### Volume per atom, density and band gap of crystals of space group C2/c that contain selenium

This table holds 7 crystals of space group C2/c that contain selenium. Each row gives the volume per atom, density and band gap, calculated with PBEsol in GPAW.

```
crystal   volume per atom (Å³)  density (g/cm³)  band gap (eV)
Pb3TeSe2                 29.91            8.393            0.2
K2Sn2Se5                 29.59            4.430            0.9
KVSe2                    27.11            3.797            0.0
KFeSe2                   25.67            4.089            0.3
AlInSe2                  25.02            4.973            0.0
Sn3SeS2                  24.42            5.659            0.0
NaNiSe2                  20.69            4.808            0.0
```

- The volume per atom of Pb3TeSe2 is 29.91 Å³. This is the largest value here. The smallest value belongs to NaNiSe2, at 20.69 Å³.
- As a rule, a larger volume per atom comes with a larger band gap. The rule is a tendency, not a law.
- K2Sn2Se5 has a volume per atom of 29.59 Å³ and a band gap of 0.9 eV. Pb3TeSe2 has a larger volume per atom, 29.91 Å³. Its band gap, 0.2 eV, is nonetheless smaller. This pair goes against the trend.
- Pb3TeSe2 and K2Sn2Se5 have nearly the same volume per atom, 29.91 Å³ and 29.59 Å³. Their band gap differs clearly: 0.2 eV against 0.9 eV.